The outward shift of the neighbours, maximum shift of a host atom and defect formation energy of 6 point defects in crystals that contain germanium follow. They were calculated with MACE, using MACE-MPA-0+D3(BJ).

```
crystal	crystal structure	defect	mean outward shift of neighbours (Å)	max. shift of a host atom (Å)	defect formation energy (eV)
SiGeSn2O8	Cmmm	Sn vacancy, cell of 23 atoms	0.1	0.406	9.8
Ge3N4	P31c	N vacancy (site 3 of 4), cell of 27 atoms	-0.1	0.170	2.2
GeSn3O8	P2/m	Sn vacancy (site 1 of 2), cell of 47 atoms	0.0	0.138	11.4
Mg2SiGeO6	R3	Ge-on-Si antisite, cell of 40 atoms	0.1	0.100	3.0
MgGeN2	R-3m	Mg vacancy, cell of 27 atoms	0.1	0.099	3.7
Si5GeN8	I-4	N vacancy (next to 3 Si), cell of 27 atoms	-0.1	0.091	4.7
```

There is no clear link between the maximum shift of a host atom and the outward shift of the neighbours in these data.

Defect energies here are for neutral defects. Atoms are exchanged with the pure elements.